This file holds band gaps for 9 crystals with the half-Heusler structure. The values come from HSE06@PBE calculations run in GPAW. Before these calculations, all structures had been relaxed with PBE. The column for mean atomic mass is taken from the formula. No calculation was needed for it.

```
crystal	mean atomic mass (u)	band gap (eV)
NaLiO	15	4.47
NaLiS	21	4.04
KNaO	26	3.10
ZnHF	28	3.29
LiZnP	34	2.00
NaLiSe	36	3.35
CaMgGe	46	1.13
LiZnAs	49	1.31
ZrPtSi	105	1.53
```

Among these crystals, the band gap of NaLiO is largest, at 4.47 eV. The band gap of CaMgGe is smallest, at 1.13 eV. As a rule of thumb, a higher mean atomic mass comes with a smaller band gap in this table. Some crystals do not follow it.

Compare NaLiSe and KNaO. NaLiSe has the higher mean atomic mass, 36 u against 26 u. But its band gap is larger, 3.35 eV against 3.10 eV. The 4 crystals that contain sodium have a mean band gap of 3.74 eV. The others have a mean of 1.85 eV. Going down the group for one element, the band gap falls without a break: NaLiO 4.47 eV, NaLiS 4.04 eV, NaLiSe 3.35 eV.